### Nitrogen-doped crystals and their substitution energy and maximum atomic spin moment

The substitution energy and maximum atomic spin moment shown here for 15 nitrogen-doped crystals were obtained by calculation, with r2SCAN as the method and VASP as the program.

```
crystal	crystal structure	defect	substitution energy (eV)	max. spin moment of an atom (μB)
KLaTi2O6	P4/mmm	N-doped, cell of 40 atoms	5.6	0.52
AlInO3	P6_3/mmc	N-doped, cell of 30 atoms	5.6	0.44
Zr2HfTiO8	I-42m	N-doped, cell of 24 atoms	5.5	0.50
LiBO2	P2_1/c	N-doped, cell of 32 atoms	5.2	0.60
K6Si2O7	P2_1/c	N-doped, cell of 30 atoms	5.2	0.55
YPO4	I4_1/amd	N-doped, cell of 36 atoms	5.2	0.56
Ba2SrSn3O9	P-3m1	N-doped, cell of 30 atoms	5.1	0.58
MgZn3O4	P3m1	N-doped, cell of 32 atoms	5.0	0.39
NbAlO4	Pbcn	N-doped, cell of 48 atoms	5.0	0.57
CdH2O2	–	N-doped, sheet, cell of 35 atoms	4.8	0.50
NaTlO2	R-3m	N-doped, cell of 28 atoms	4.7	0.54
Ta2O5	Cmmm	N-doped, cell of 28 atoms	4.6	0.54
PbO2	Pbcn	N-doped, cell of 24 atoms	4.1	0.70
KS	P-62m	N-doped, cell of 36 atoms	3.6	0.47
HfSiC2	P3m1	N-doped, cell of 32 atoms	-2.5	0.10
```

The maximum atomic spin moment spans from 0.10 μB for N-doped HfSiC2 up to 0.70 μB for N-doped PbO2. If we set the substitution energy against the maximum atomic spin moment, no clear pattern emerges for these crystals.

We treat the defects as neutral, with energies for atoms exchanged with the pure elements.